### Table of electron affinity, minimum direct gap and ionisation energy for films that contain antimony

This table lists electron affinity, minimum direct gap and ionisation energy for 7 films that contain antimony. All values were calculated with optB88-vdW in SIESTA. Geometries were taken from a PBEsol relaxation done beforehand.

| crystal | crystal structure | film | electron affinity (eV) | minimum direct gap (eV) | ionisation energy (eV) |
|---|---|---|---|---|---|
| Bi3SbTe5Se(010) | Cm | 8.6 Å | 4.26 | 0.74 | 4.876 |
| TlSn2SbO6(010) | Amm2 | 8.6 Å | 3.88 | 1.58 | 5.370 |
| ZnSnSb2(110) | I-42d | 4.4 Å | 4.30 | 0.81 | 4.831 |
| AlIn2Sb2N(11-20) | P3m1 | 4.1 Å | 3.56 | 1.65 | 5.141 |
| GaInSbAs(11-20) | P3m1 | 6.5 Å | 4.38 | 1.06 | 5.068 |
| Al2B3SbN6(11-20) | – | 9 Å, Sb at the surface | 1.94 | 3.27 | 5.033 |
| GaInSbP(11-20) | R3m | 8.4 Å | 3.92 | 1.01 | 4.823 |

The electron affinities mostly run against the minimum direct gaps. A crystal with a larger minimum direct gap usually has a smaller electron affinity. GaInSbAs(11-20) and Bi3SbTe5Se(010) run against this tendency. The minimum direct gap of GaInSbAs(11-20) is larger, at 1.06 eV against 0.74 eV. Yet its electron affinity is larger, at 4.38 eV against 4.26 eV.